We consider 13 crystals that contain cadmium. Their band gaps were computed in the unnamed plane-wave code at the r2SCAN+D4 level and are listed below. A prior relaxation with r2SCAN provided the crystal structures. The column for mean atomic mass is taken from the formula alone, not from the calculations.

```
crystal	structure	mean atomic mass (u)	band gap (eV)
CdTe	R3m	120.00	1.2
CdSe	R3m	95.69	1.1
Cd6TeSe2S3	Cm	88.02	0.9
ZnCd2Se3	Cc	87.85	1.2
MgCd2Se3	Cc	81.01	1.7
Cd3SeS2	P-3m1	80.05	0.3
BeCd2Se3	Cc	78.46	1.8
CdS	R3m	72.23	1.6
Cd2SO	P4/mmm	68.22	0.6
ZnCd2S3	C2	64.40	1.8
MgZn2Cd3O6	P31m	49.02	0.8
MgZn3Cd2O6	P31m	45.10	1.1
Be4CdSe2S3	R3m	40.26	2.6
```

The band gap reaches its maximum for Be4CdSe2S3 and its minimum for Cd3SeS2. The two values are 2.6 eV and 0.3 eV. For these crystals, the mean atomic mass and the band gap appear to be unrelated. A single element changes in the series CdS 1.6 eV, CdSe 1.1 eV, CdTe 1.2 eV, each time to the one below it. The band gap rises at some steps and falls at others.

Calculations of this kind do not show whether all of these crystals can be made. Some of them exist only on paper.